## Band gap and formation energy computed for crystals of space group I4mm that contain oxygen

Below are calculated values of the band gap and formation energy for 9 crystals of space group I4mm that contain oxygen, obtained with PBEsol in ABINIT. The mean atomic mass is not a result of the calculations but follows directly from the formula.

```
crystal        band gap (eV)  mean atomic mass (u)  formation energy (eV/atom)
LuYMgO4                  3.2                 50.31                      -3.121
Ca3HfSnO7                3.1                 44.12                      -2.778
ZrHfPb2O6                2.2                 78.01                      -2.559
SrLaInO4                 2.9                 57.91                      -2.549
BaTiPbO4                 1.6                 65.20                      -2.523
HfTiPb2O6                2.3                 73.68                      -2.488
ZrTiPb2O6                2.2                 64.95                      -2.451
HfTiSn2Pb4O12            2.2                 74.23                      -1.952
TiSnPb2O6                2.4                 67.70                      -1.898
```

LuYMgO4 stands out with the largest band gap, 3.2 eV, whereas the smallest value, 1.6 eV, is found for BaTiPbO4. The band gap tends to run against the mean atomic mass, being smaller for most crystals whose mean atomic mass is higher. ZrHfPb2O6 and BaTiPbO4 go against this tendency: with a mean atomic mass of 78.01 u, ZrHfPb2O6 exceeds BaTiPbO4 (65.20 u) in this respect, yet its band gap, 2.2 eV, is larger than that of BaTiPbO4, 1.6 eV. The 6 crystals that contain lead have a mean band gap of 2.1 eV, compared with 3.1 eV for the others.